Transverse speeds of sound of crystals that contain tin

This entry holds the transverse speeds of sound of 13 crystals that contain tin, as calculated with PET-OMat-S in UPET 0.3.1. The mean atomic masses were worked out from the formulas alone.

| crystal | transverse speed of sound (km/s) | mean atomic mass (u) |
|---|---|---|
| In2AgSn (P4/mmm) | 1.0 | 114.1 |
| In2Ag3Sn2 (C2/m) | 1.4 | 113.0 |
| Mn2CoCuGeSn (P3m1) | 1.9 | 70.6 |
| CoSnPb (Ima2) | 1.9 | 128.3 |
| Sr2Ca2GeSn (Pmn2_1) | 2.3 | 74.5 |
| ZnSnAsP (Pmm2) | 2.7 | 72.5 |
| Si4GeSn3 (P-43m) | 3.0 | 67.6 |
| Si5Sn2C3 (Cm) | 3.3 | 41.4 |
| ScZnAlSnN4 (Pm) | 3.6 | 39.0 |
| SnC (rock salt) | 3.6 | 65.4 |
| NbV2SnO8 (Immm) | 4.1 | 36.8 |
| Ge2SnN4 (R3m) | 4.3 | 45.7 |
| Si4SnC5 (Cm) | 6.0 | 29.1 |

The transverse speed of sound is highest for Si4SnC5, with 6.0 km/s, and lowest for In2AgSn, with 1.0 km/s. Broadly, a higher mean atomic mass comes with a lower transverse speed of sound in this table, although the pattern is not strict. Ge2SnN4 and ScZnAlSnN4 go against this tendency. Ge2SnN4 has the higher mean atomic mass (45.7 u against 39.0 u), yet its transverse speed of sound is higher (4.3 km/s against 3.6 km/s). Averaged over the 3 crystals that contain carbon, the transverse speed of sound is 4.3 km/s. For the rest it is 2.6 km/s.